For 7 crystals of space group R-3m, MS2 calculations in VASP 6.6.1 yield the density of states near the Fermi level and Fermi velocity shown in the table. We relax all structures with r2SCAN before these calculations. The mean atomic mass column reflects the formula of each crystal, not a computed value.

| crystal | mean atomic mass (u) | DOS within 0.2 eV of the Fermi level (states/eV per atom) | mean Fermi velocity (×10⁵ m/s) |
|---|---|---|---|
| TiVC2 | 30.7 | 0.405 | 4.318 |
| TiCrC2 | 31.0 | 0.462 | 3.092 |
| TiNbC2 | 41.2 | 0.307 | 6.438 |
| GeSn | 95.7 | 0.153 | 4.934 |
| TiW | 115.9 | 1.437 | 3.827 |
| CuBiTe2 | 131.9 | 0.320 | 6.671 |
| NbW | 138.4 | 1.137 | 4.919 |

TiW tops the table in density of states near the Fermi level with 1.437 states/eV per atom. GeSn sits at the bottom with 0.153 states/eV per atom. The Fermi velocity and the density of states near the Fermi level mostly move in opposite directions across the table.

CuBiTe2 and GeSn go the other way. CuBiTe2 has the higher Fermi velocity, 6.671 ×10⁵ m/s against 4.934 ×10⁵ m/s, and still its density of states near the Fermi level is higher, 0.320 states/eV per atom against 0.153 states/eV per atom. Similar Fermi velocities, 4.934 ×10⁵ m/s for GeSn and 4.919 ×10⁵ m/s for NbW, go with distinct densities of states near the Fermi level, 0.153 states/eV per atom and 1.137 states/eV per atom.